### Values of maximum atomic spin moments in crystals that contain manganese

The table lists the maximum atomic spin moments of 7 crystals that contain manganese, calculated with PBE in GPAW. Before these calculations, the structures had been relaxed using PBEsol. The column for mean atomic mass reflects only the formula of each crystal, not any calculated property.

| crystal | mean atomic mass (u) | max. spin moment of an atom (μB) |
|---|---|---|
| MnPb2TeSe2 (P3m1) | 125.8 | 4.13 |
| Mn4Pb4As3P (Pmm2) | 108.7 | 2.59 |
| MnZnTe2 (P-4m2) | 93.9 | 3.99 |
| Cs4MnAs2Cl12 (R-3m) | 61.1 | 4.22 |
| MnCoP (P-62m) | 48.3 | 2.54 |
| MnCdO3 (I4/mcm) | 43.1 | 2.53 |
| MnS2 (Pnma) | 39.7 | 2.50 |

The maximum atomic spin moment ranges from 2.50 μB for MnS2 to 4.22 μB for Cs4MnAs2Cl12. On the whole, the mean atomic mass increases with the maximum atomic spin moment, though the trend admits exceptions. One departure from the trend concerns Cs4MnAs2Cl12 and Mn4Pb4As3P. The maximum atomic spin moment is 4.22 μB for Cs4MnAs2Cl12 and 2.59 μB for Mn4Pb4As3P, while the mean atomic mass is 61.1 u and 108.7 u respectively, so the mean atomic mass of Cs4MnAs2Cl12 is lower.